This section reports the formation energy, mean nearest-neighbour distance and density of 15 crystals of space group Pmc2_1. The values were computed at the MACE-MPA-0+D3(BJ) level using MACE 0.3.16. The mean atomic mass is not a calculated result. It follows directly from the chemical formula.

```
crystal    mean atomic mass (u)  formation energy (eV/atom)  mean nearest-neighbour distance (Å)  density (g/cm³)
HfTiO4                    48.39                       -3.34                               1.9149            4.249
ZrTiO4                    33.85                       -3.23                               1.9233            3.051
ZrSiO4                    30.55                       -3.11                               1.7617            2.877
MgZnO2                    30.42                       -2.22                               1.9712            4.224
MgZnSnO4                  38.91                       -2.08                               1.9721            5.489
SrH4O3                    17.46                       -1.77                               1.1979            3.061
CsRbAs2O4                 54.03                       -1.68                               2.0687            4.231
Mo2SeS3                   61.18                       -0.91                               2.4269            5.550
W2SeS3                    90.47                       -0.85                               2.4265            8.134
Sb2SeSI2                 101.39                       -0.53                               2.7599            5.438
Sn2SeS3                   68.76                       -0.52                               2.5966            4.976
Cd2TeSe                  107.85                       -0.46                               2.7035            5.628
Sb4Se3S3                  82.01                       -0.33                               2.6272            5.344
GaInN2                    53.14                       -0.32                               2.0033            6.585
Ga2SbAs                   84.03                       -0.20                               2.5135            5.429
```

- Crystals with a higher mean atomic mass tend to have a higher density as well.
- The tendency does not hold for Ga2SbAs and GaInN2. Of the two, Ga2SbAs has the higher mean atomic mass, at 84.03 u compared with 53.14 u. Its density, however, is lower: 5.429 g/cm³ compared with 6.585 g/cm³.
- Of the two, Ga2SbAs is the less dense, although its atoms are heavier. The reason is that its atoms take up more room, with a volume per atom of 25.7 Å³ against 13.4 Å³ for GaInN2. Density is the mean atomic mass divided by the volume per atom. The larger volume therefore outweighs the higher mass.
- A mean density of 3.883 g/cm³ is found for the 7 crystals that contain oxygen. The rest of the table gives a mean of 5.886 g/cm³.
- CsRbAs2O4 and GaInN2 have nearly the same mean atomic mass, at 54.03 u and 53.14 u. Their densities, however, differ clearly: 4.231 g/cm³ and 6.585 g/cm³.
- The density ranges from 2.877 g/cm³ for ZrSiO4 to 8.134 g/cm³ for W2SeS3.

These calculations say nothing about whether every crystal listed can be made. Some of the crystals exist only on paper.